Crystals that contain yttrium: elastic constant C12 and elastic constant C44

We report the elastic constant C12 and elastic constant C44 of 9 crystals that contain yttrium, calculated at the PET-OMAD-S level with UPET.

| crystal | C12 (GPa) | C44 (GPa) |
|---|---|---|
| YAlRh3 (cubic perovskite) | 53.29 | 15.2 |
| YOs4Sb12 (Im-3) | 51.96 | 32.8 |
| YCuO2 (P6_3/mmc) | 57.75 | 37.3 |
| YAuO2 (P6_3/mmc) | 51.94 | 38.1 |
| YTl (CsCl type) | 58.41 | 38.1 |
| YVO4 (I4_1/amd) | 49.81 | 43.1 |
| YAsO4 (I4_1/amd) | 44.13 | 60.7 |
| Y2O3 (P-3m1) | 146.40 | 79.6 |
| YSc4In2N7 (R3m) | 107.63 | 96.4 |

We see no systematic dependence of elastic constant C12 on elastic constant C44 here. Among all entries, Y2O3 has the highest elastic constant C12 at 146.40 GPa, while YAsO4 has the lowest at 44.13 GPa.